Crystals of space group P-6m2 compared by mean nearest-neighbour distance, formation energy and density of states near the Fermi level

For 9 crystals of space group P-6m2, the mean nearest-neighbour distance, formation energy and density of states near the Fermi level below were calculated with LDA in VASP. The mean atomic mass needs no calculation of the crystal. The formula gives it.

```
crystal    mean nearest-neighbour distance (Å)  mean atomic mass (u)  formation energy (eV/atom)  DOS within 0.2 eV of the Fermi level (states/eV per atom)
InAu2Sn                                   2.79                   157                     -0.2494                                                      0.300
AgAu2Pt                                   2.80                   174                     -0.0020                                                      0.340
Ag3Bi                                     2.85                   133                      0.2124                                                      0.369
Na2Hg2TeC                                 2.74                    98                      0.6477                                                      0.434
Ti2Nb3N5                                  2.16                    44                     -1.6869                                                      0.486
W4MoN5                                    2.16                    90                     -0.5820                                                      0.540
VBiP2Br2                                  2.65                    80                     -0.4182                                                      0.549
RhRu5                                     2.61                   101                     -0.0041                                                      0.852
NiRu5                                     2.56                    94                      0.0489                                                      0.924
```

The highest density of states near the Fermi level belongs to NiRu5, at 0.924 states/eV per atom, and the lowest density of states near the Fermi level to InAu2Sn, at 0.300 states/eV per atom. Where the density of states near the Fermi level is higher, the mean nearest-neighbour distance tends to be smaller. The tendency does not hold for RhRu5 against Ti2Nb3N5. With a density of states near the Fermi level of 0.852 states/eV per atom against 0.486 states/eV per atom, RhRu5 still has a mean nearest-neighbour distance of 2.61 Å, which is larger than the 2.16 Å of Ti2Nb3N5. Likewise, Ag3Bi has a higher density of states near the Fermi level than InAu2Sn, 0.369 states/eV per atom compared with 0.300 states/eV per atom, and still its mean nearest-neighbour distance is larger, 2.85 Å compared with 2.79 Å. Compare W4MoN5 (density of states near the Fermi level 0.540 states/eV per atom, mean nearest-neighbour distance 2.16 Å) with VBiP2Br2 (density of states near the Fermi level 0.549 states/eV per atom, mean nearest-neighbour distance 2.65 Å): close in density of states near the Fermi level, clearly apart in mean nearest-neighbour distance.